## Effective hole mass and band gap of crystals that contain oxygen

Quantum ESPRESSO calculations with rev-vdW-DF2 gave the effective hole mass and band gap of the 6 crystals that contain oxygen set out in the table. The column of mean atomic mass comes from the chemical formula, not from the calculations.

```
crystal      structure  mean atomic mass (u)  hole mass (mₑ)  band gap (eV)
NiPt3O8          P-3m1                  64.3           2.424           0.60
PdSeO3          P2_1/m                  46.7           2.177           1.05
Zn2Ge3Sn3O8       P4mm                  52.0           1.852           0.98
V2Sn3O8             C2                  45.1           1.154           1.99
Ge2OF2            C2/m                  39.9           0.898           3.28
CdSn3O4           P3m1                  66.6           0.484           0.78
```

Mean atomic mass and band gap broadly run against each other here: a higher mean atomic mass usually comes with a smaller band gap. Compare CdSn3O4 and NiPt3O8. Although CdSn3O4 has the higher mean atomic mass (66.6 u, with 64.3 u for NiPt3O8), its band gap is larger, at 0.78 eV against 0.60 eV. Of the crystals listed, Ge2OF2 has the largest band gap, at 3.28 eV, whilst NiPt3O8 has the smallest, at 0.60 eV.